Here we give the density of states near the Fermi level, mean nearest-neighbour distance, work function and surface energy for 13 films with (110) faces. These are calculated values, obtained with LDA in CP2K 2026.2.

```
crystal       crystal structure    film  DOS within 0.2 eV of the Fermi level (states/eV per atom)  mean nearest-neighbour distance (Å)  work function (eV)  surface energy (J/m²)
TiAg(110)                P4/nmm   6.1 Å                                                      1.216                                2.748                 4.3                   1.98
Al4Cu(110)                 Immm   9.0 Å                                                      0.384                                2.643                 4.1                   0.96
Mo(110)                     bcc  11.2 Å                                                      0.793                                2.628                 5.1                   3.43
Ti2AlMo(110)            Heusler   4.4 Å                                                      1.546                                2.552                 4.5                   2.46
CoNiMo2(110)               Pmmm   6.5 Å                                                      1.262                                2.520                 5.4                   3.07
MgNi(110)             CsCl type   6.4 Å                                                      0.499                                2.508                 4.2                   1.49
ZnCo2Ge(110)            Heusler   8.0 Å                                                      0.789                                2.382                 5.1                   1.73
CoNiSi4(110)           I4_1/amd   7.6 Å                                                      0.371                                2.277                 5.2                   1.91
NiSi(110)                  Pmmn   8.8 Å                                                      0.235                                2.272                 4.9                   1.27
ZrAlC2(110)              P4/mmm   4.6 Å                                                      0.362                                2.125                 4.4                   1.35
TiN(110)              rock salt   6.0 Å                                                      0.506                                1.987                 3.6                   3.38
LaB6(110)                 Pm-3m  11.7 Å                                                      0.198                                1.846                 5.3                   3.16
LaC2(110)                I4/mmm  16.8 Å                                                      0.314                                1.725                 2.8                   0.78
```

The largest mean nearest-neighbour distance in the table, 2.748 Å, is found for TiAg(110). At the other end, LaC2(110) has the smallest mean nearest-neighbour distance, 1.725 Å. Crystals with a higher density of states near the Fermi level tend to have a larger mean nearest-neighbour distance as well, though not without exceptions.

The trend has exceptions. CoNiMo2(110) has a higher density of states near the Fermi level than Al4Cu(110) (1.262 states/eV per atom against 0.384 states/eV per atom), yet its mean nearest-neighbour distance, 2.520 Å, is smaller than that of Al4Cu(110), 2.643 Å. With almost equal density of states near the Fermi level, 0.499 states/eV per atom for MgNi(110) and 0.506 states/eV per atom for TiN(110), the two crystals still differ clearly in mean nearest-neighbour distance: 2.508 Å and 1.987 Å.